## Crystals of three elements: computed mean nearest-neighbour distance and density

Listed are 11 crystals of three elements with their mean nearest-neighbour distance and density, all calculated with MACE-MPA-0+D3(BJ) as implemented in MACE.

| crystal | mean nearest-neighbour distance (Å) | density (g/cm³) |
|---|---|---|
| K2Sn2O3 (R-3m) | 2.34 | 3.94 |
| Sb2Te2S (Cm) | 2.75 | 6.13 |
| Al2InP3 (P3m1) | 2.39 | 3.30 |
| InAgSe2 (I-42d) | 2.62 | 5.68 |
| Sn2SeS3 (R-3m) | 2.60 | 4.86 |
| SiGeO4 (C2) | 1.66 | 2.94 |
| Al5GaN6 (P31m) | 1.89 | 3.77 |
| TaAsP (C2/m) | 2.54 | 9.55 |
| AlGa2N3 (P3m1) | 1.92 | 5.21 |
| ScInN2 (P3m1) | 2.11 | 5.26 |
| ScAuSn (half-Heusler) | 2.79 | 8.95 |

As a rule, though not strictly, densities and mean nearest-neighbour distances rise together in this table. Compare AlGa2N3 with Al2InP3: the density is 5.21 g/cm³ against 3.30 g/cm³, while the mean nearest-neighbour distance is 1.92 Å against 2.39 Å, so the mean nearest-neighbour distance of AlGa2N3 is smaller despite its higher density. The density ranges from 2.94 g/cm³ for SiGeO4 to 9.55 g/cm³ for TaAsP.